For 10 crystals that contain arsenic, we calculated band gaps with PBEsol+D3(BJ) as implemented in PySCF 2.15.1, and the results are collected below. The geometries come from an earlier relaxation with PBEsol. The mean atomic mass column is not a result of the calculations but follows from the formula. Keep in mind that some of these crystals exist only on paper, and calculations like these cannot show whether all of them can be made.

```
crystal        structure  band gap (eV)  mean atomic mass (u)
B6As                R-3m            2.6                  20.0
Al2AsP               R3m            1.3                  40.0
GaAlAs2             P3m1            0.7                  61.6
AlInAsP             Pmm2            1.0                  61.9
Al2In3As2P3          R3m            0.7                  64.1
AlGa2As3            P3m1            0.7                  65.2
GaAs         zinc blende            0.3                  72.3
Cd2AsCl             P3m1            0.0                  83.8
In6SbAs2P3          P31m            0.0                  87.8
InAs            wurtzite            0.0                  94.9
```

As a rule, crystals with a higher mean atomic mass here have a smaller band gap, though not every pair follows it. The tendency does not hold for AlInAsP compared with GaAlAs2. Although the mean atomic mass of AlInAsP is higher, at 61.9 u against 61.6 u, its band gap of 1.0 eV is larger than the 0.7 eV of GaAlAs2.